Distance to the site's neighbours and density of states near the Fermi level of point defects in crystals that contain phosphorus

This table covers 11 point defects in crystals that contain phosphorus. Listed are distance to the site's neighbours and density of states near the Fermi level, calculated at the HSE06 level with the unnamed code.

```
crystal,crystal structure,defect,mean distance to neighbours (Å),DOS within 0.4 eV of the Fermi level (states/eV per atom)
B7P2N5,R3m,14.3% Si,2.0200,0.065
Sc7P3,P6_3mc,"Nb-doped, cell of 40 atoms",2.6578,0.532
GaPt5P,P4/mmm,"Cd-doped, cell of 28 atoms",2.8388,0.158
MgPt5P,P4/mmm,"Pb-doped, cell of 28 atoms",2.8623,0.213
MoP2,Cmc2_1,8.33% Ag,2.5886,0.119
Hf4BiAsP2,P-6m2,"Ta-doped, cell of 32 atoms",2.4750,0.198
MoP,WC type,"K-doped, cell of 36 atoms",2.6148,0.296
AlP,NiAs type,"Sn-doped, cell of 72 atoms",2.6133,0.119
CuPSe,Pnma,"Ni-doped, cell of 24 atoms",2.2682,0.133
Sc2BiP,P6_3/mmc,"Sn-doped, cell of 32 atoms",3.0019,0.360
Ti2SbP,P6_3/mmc,12.5% Cd,2.9074,0.384
```

Crystals with a higher density of states near the Fermi level mostly have a larger distance to the site's neighbours as well. Nb-doped Sc7P3 and Pb-doped MgPt5P run against this tendency. Nb-doped Sc7P3 has the higher density of states near the Fermi level, 0.532 states/eV per atom against 0.213 states/eV per atom, yet its distance to the site's neighbours is smaller: 2.6578 Å against 2.8623 Å. Ta-doped Hf4BiAsP2 and Sn-doped AlP also break the tendency. Ta-doped Hf4BiAsP2 has the higher density of states near the Fermi level of the two, 0.198 states/eV per atom against 0.119 states/eV per atom, but its distance to the site's neighbours of 2.4750 Å is smaller than the 2.6133 Å of Sn-doped AlP. The highest density of states near the Fermi level in the table belongs to Nb-doped Sc7P3 at 0.532 states/eV per atom, the lowest to B7P2N5 with 14.3% Si at 0.065 states/eV per atom.